### Results for crystals that contain tellurium: maximum zone-centre phonon frequency without LO shift and formation energy

Below are the calculated maximum zone-centre phonon frequency without LO shift and formation energy of 14 crystals that contain tellurium. The calculations used LDA as implemented in CP2K 2026.2.

| crystal | structure | max. phonon at Γ, no LO shift (cm⁻¹) | formation energy (eV/atom) |
|---|---|---|---|
| TiSnTeS3 | P3m1 | 357 | -0.824 |
| Zn4TeSeS2 | P3m1 | 341 | -0.688 |
| Ga4TeSe2S | P3m1 | 317 | -0.518 |
| Cd4TeSeS2 | P3m1 | 291 | -0.526 |
| CdHg2Te2S | P3m1 | 266 | -0.241 |
| Hg4TeSeS2 | P3m1 | 265 | -0.190 |
| ScSbTe2Se | P2_1/m | 254 | -0.822 |
| Co2NiTe4 | spinel | 250 | -0.140 |
| Bi2Sb2Te3S3 | R3m | 240 | -0.275 |
| Zn2TeSe | P3m1 | 224 | -0.519 |
| Hg4TeSe3 | Pmm2 | 178 | -0.180 |
| ZnSnTe2 | P-4m2 | 167 | -0.075 |
| Cd4HgTe5 | R3m | 167 | -0.325 |
| In2TeSe | P4/mmm | 106 | -0.145 |

As a rule, though not without exceptions, the formation energy is lower for crystals whose maximum zone-centre phonon frequency without LO shift is higher. A departure from this pattern is seen for Co2NiTe4 and Cd4HgTe5. Their maximum zone-centre phonon frequencies without LO shift are 250 cm⁻¹ and 167 cm⁻¹, so Co2NiTe4 has the higher maximum zone-centre phonon frequency without LO shift, but the formation energies are -0.140 eV/atom and -0.325 eV/atom, so the formation energy of Co2NiTe4 is higher.